The following table summarises calculated net spin moment per atom, surface energy, density of states near the Fermi level and work function for 9 films with (010) faces that contain manganese, obtained with PBEsol in VASP 6.6.1.

```
crystal         crystal structure    film  net moment per atom (μB)  surface energy (J/m²)  DOS within 0.2 eV of the Fermi level (states/eV per atom)  work function (eV)
MnMo(010)                    Cmmm   8.5 Å                       0.8                    2.9                                                      1.135                 4.7
MnCoSi(010)                  Pnma   3.6 Å                       1.5                    2.5                                                      0.834                 4.6
MnCrAs2(010)               Pmc2_1   6.1 Å                       1.2                    2.3                                                      0.717                 3.9
Mn2CoNiP2(010)             P2_1/m   3.4 Å                       1.2                    2.2                                                      0.713                 4.6
NbMn(010)                    Cmmm   6.7 Å                       0.5                    2.2                                                      1.087                 4.4
ScMnNi2P2(010)             Pmc2_1   6.9 Å                       0.5                    1.9                                                      0.654                 3.1
Mn2GaB(010)                Pmn2_1  12.9 Å                       1.0                    1.7                                                      0.632                 4.5
Mn3As2(010)                  C2/m   6.9 Å                       1.3                    1.4                                                      0.788                 4.5
NaMnH4(010)                  Cmmm  13.5 Å                       0.5                    0.1                                                      0.221                 4.6
```

The surface energy ranges from 0.1 J/m² for NaMnH4(010) to 2.9 J/m² for MnMo(010). The density of states near the Fermi level and the surface energy broadly rise together. Where the density of states near the Fermi level is higher, the surface energy is usually higher too. Comparing Mn3As2(010) with Mn2CoNiP2(010) shows a departure from the tendency: Mn3As2(010) has the higher density of states near the Fermi level (0.788 states/eV per atom versus 0.713 states/eV per atom) but the lower surface energy (1.4 J/m² versus 2.2 J/m²).